For 9 point defects in crystals that contain nitrogen, we calculated the change in volume per atom, maximum gap near the Fermi level, distance to the site's neighbours and maximum atomic spin moment with r2SCAN+D3(BJ)-ATM as implemented in the unnamed code.

| crystal | crystal structure | defect | change in volume (%) | max. gap near the Fermi level (eV) | mean distance to neighbours (Å) | max. spin moment of an atom (μB) |
|---|---|---|---|---|---|---|
| ScGa2N3 | P6_3mc | 25% Cd | 6.03 | 0.556 | 2.203 | 0.7 |
| CuBC4N4 | P-43m | Se-doped, cell of 40 atoms | 3.58 | 1.507 | 1.682 | 0.4 |
| GaN | wurtzite | V-doped, cell of 48 atoms | 0.35 | 1.742 | 1.976 | 1.6 |
| CuPN2 | I-42d | Sn-doped, cell of 40 atoms | 3.71 | 1.874 | 2.001 | 0.1 |
| Si3N4 | P31c | Au-doped, cell of 28 atoms | 3.25 | 2.139 | 2.076 | 0.4 |
| SiN2 | Pa-3 | W-doped, cell of 48 atoms | 2.92 | 2.206 | 2.036 | 1.1 |
| CsCSN | Pnma | 25% Sb | 5.97 | 2.329 | 2.072 | 0.1 |
| Mg2PN3 | Cmc2_1 | Se-doped, cell of 36 atoms | 6.95 | 2.607 | 2.222 | 0.1 |
| AlN | wurtzite | C-doped, +2.4% biaxial strain in the (0001) plane, cell of 48 atoms | 0.08 | 3.175 | 1.981 | 0.4 |

There is a tendency for the change in volume per atom to be larger where the distance to the site's neighbours is larger. Au-doped Si3N4 and Sn-doped CuPN2 run against this tendency. Au-doped Si3N4 has the larger distance to the site's neighbours of the two (2.076 Å against 2.001 Å), yet its change in volume per atom is smaller (3.25 % against 3.71 %). W-doped SiN2 and Se-doped CuBC4N4 likewise run against the tendency. With 2.036 Å, W-doped SiN2 has a larger distance to the site's neighbours than Se-doped CuBC4N4, which has 1.682 Å. Nevertheless, the change in volume per atom of W-doped SiN2 is smaller: 2.92 % versus 3.58 %. Sn-doped CuPN2 and C-doped AlN match closely in distance to the site's neighbours (2.001 Å, 1.981 Å) but not in change in volume per atom (3.71 %, 0.08 %).